The table lists 9 crystals of space group P-31m that contain oxygen with their lattice parameter a and formation energy, calculated with MACE-MPA-0 in MACE. The column of mean atomic mass was obtained from the formula alone.

```
crystal          a (Å)  formation energy (eV/atom)  mean atomic mass (u)
LiInPb2O6       5.5360                      −1.257                  63.2
LiGaPb2O6       5.4516                      −1.258                  58.7
AlGa2In3Cu6O12  5.5020                      −1.434                  45.2
LiAlPb2O6       5.3754                      −1.505                  54.4
SrBi2O6         5.6234                      −1.536                  66.8
CdSb2O6         5.2996                      −1.563                  50.2
BaRu2O6         5.3648                      −1.609                  48.4
Al5GaAg6O12     5.1020                      −1.972                  43.5
CaSb2O6         5.2986                      −2.089                  42.2
```

A tendency is seen for the lattice parameter a to be larger in crystals whose mean atomic mass is higher. Against the tendency, the lattice parameter a of LiAlPb2O6 is smaller than that of AlGa2In3Cu6O12 (5.3754 Å against 5.5020 Å), although LiAlPb2O6 has the higher mean atomic mass (54.4 u against 45.2 u). The largest lattice parameter a in the table is found for SrBi2O6 (5.6234 Å), the smallest for Al5GaAg6O12 (5.1020 Å).